**Values of minimum optical phonon frequency, formation energy, refractive index and effective hole mass for crystals that contain yttrium**

This table gives calculated minimum optical phonon frequency, formation energy, refractive index and effective hole mass for 8 crystals that contain yttrium. The calculations used PBE and were run in VASP.

| crystal | min. optical phonon at Γ (cm⁻¹) | formation energy (eV/atom) | long-wavelength refractive index | hole mass (mₑ) |
|---|---|---|---|---|
| YTaO4 (P2_1/c) | 55 | −3.2259 | 2.2 | 3.522 |
| YClO (P4/nmm) | 83 | −3.0963 | 2.1 | 0.972 |
| YAlO3 (P3m1) | 128 | −3.0192 | 2.0 | 1.377 |
| LiYSeO (P3m1) | 89 | −2.1785 | 2.2 | 0.605 |
| KYS2 (R-3m) | 99 | −1.9028 | 2.2 | 0.578 |
| YTl2AuCl6 (Fm-3m) | −64 | −1.2862 | 2.0 | 0.852 |
| YAlN2 (R3m) | 136 | −1.1682 | 2.5 | 2.426 |
| Y2Mg3As4 (P-43m) | 71 | −0.7620 | 2.9 | 0.488 |

The minimum optical phonon frequency and the refractive index of these crystals show no evident connection. Among these crystals, YAlN2 shows the highest minimum optical phonon frequency (136 cm⁻¹), while YTl2AuCl6 shows the lowest (−64 cm⁻¹). Negative entries in the phonon frequency table represent imaginary frequencies. Such frequencies show that the structure is unstable in the form given.